**Density and volume per atom of crystals of three elements**

The table below lists density and volume per atom for 8 crystals of three elements, calculated with PBE in VASP 6.6.1. The mean atomic mass needs no calculation, since it follows from the formula of each crystal. With PBE, calculated volumes tend to be slightly larger than measured ones. The densities are therefore slightly too low.

```
crystal      structure  mean atomic mass (u)  density (g/cm³)  volume per atom (Å³)
In4Bi3Sb          P4mm                151.00              8.2                  30.7
TbNiSb    half-Heusler                113.13              8.7                  21.7
Co3NiSn4            R3                 88.79              9.2                  16.0
MoAsP           Cmc2_1                 67.28              7.0                  16.0
NdAlSi          I4_1md                 66.44              5.0                  22.0
MnCuP           P4/nmm                 49.82              6.6                  12.5
TiSiGe              P2                 49.53              5.4                  15.1
ScInN2            C2/m                 46.95              6.3                  12.3
```

- In4Bi3Sb has the largest volume per atom here, at 30.7 Å³, and ScInN2 the smallest, at 12.3 Å³.
- Broadly, a larger volume per atom comes with a higher mean atomic mass in this table, although the pattern is not strict.
- For NdAlSi and Co3NiSn4 the order is different: NdAlSi has the larger volume per atom (22.0 Å³ versus 16.0 Å³), while its mean atomic mass (66.44 u) is lower than that of Co3NiSn4 (88.79 u).
- A pair close in volume per atom but not in mean atomic mass is TbNiSb and NdAlSi: volume per atom 21.7 Å³ and 22.0 Å³, mean atomic mass 113.13 u and 66.44 u.